Minimum direct gaps for a set of crystals of space group I4_1/amd

The table below gives the minimum direct gaps of 7 crystals of space group I4_1/amd, calculated with LDA in CP2K. Before these calculations, the structures were relaxed with PBEsol. The mean atomic mass is simply derived from the formula and is not a calculated result.

| crystal | mean atomic mass (u) | minimum direct gap (eV) |
|---|---|---|
| YAlN2 | 36.0 | 1.0 |
| ZnCr2O4 | 33.3 | 1.1 |
| MgCr2O4 | 27.5 | 1.2 |
| YInN2 | 57.9 | 1.4 |
| YGaN2 | 46.7 | 1.6 |
| TiO2 | 26.6 | 2.3 |
| ZrO2 | 41.1 | 4.0 |

The mean atomic mass does not follow the minimum direct gap in any clear way here. The series YAlN2 1.0 eV, YGaN2 1.6 eV, YInN2 1.4 eV varies a single element down its group, but the minimum direct gap rises at some steps and falls at others. The largest minimum direct gap belongs to ZrO2 (4.0 eV), and the smallest minimum direct gap to YAlN2 (1.0 eV).